Table of lattice parameter a, elastic constant C44 and net spin moment per atom for crystals with the cubic perovskite structure

We ran r2SCAN calculations in VASP for 7 crystals with the cubic perovskite structure. The table shows the resulting lattice parameter a, elastic constant C44 and net spin moment per atom.

| crystal | a (Å) | C44 (GPa) | net moment per atom (μB) |
|---|---|---|---|
| BaCrO3 | 3.92 | 137.2 | 0.40 |
| BaRuO3 | 4.03 | 92.4 | 0.45 |
| KCoF3 | 4.03 | 34.3 | 0.60 |
| SrFeO3 | 3.83 | 115.0 | 0.78 |
| BaFeO3 | 3.94 | 121.2 | 0.80 |
| KFeF3 | 4.09 | 29.8 | 0.80 |
| GdGaO3 | 3.82 | 111.0 | 1.40 |

Crystals with a larger lattice parameter a tend to have a lower elastic constant C44. Compare BaCrO3 (lattice parameter a 3.92 Å, elastic constant C44 137.2 GPa) with GdGaO3 (lattice parameter a 3.82 Å, elastic constant C44 111.0 GPa). BaCrO3 has the larger lattice parameter a, yet the higher elastic constant C44. BaCrO3 has the highest elastic constant C44 in the table, with 137.2 GPa. KFeF3 has the lowest elastic constant C44, with 29.8 GPa.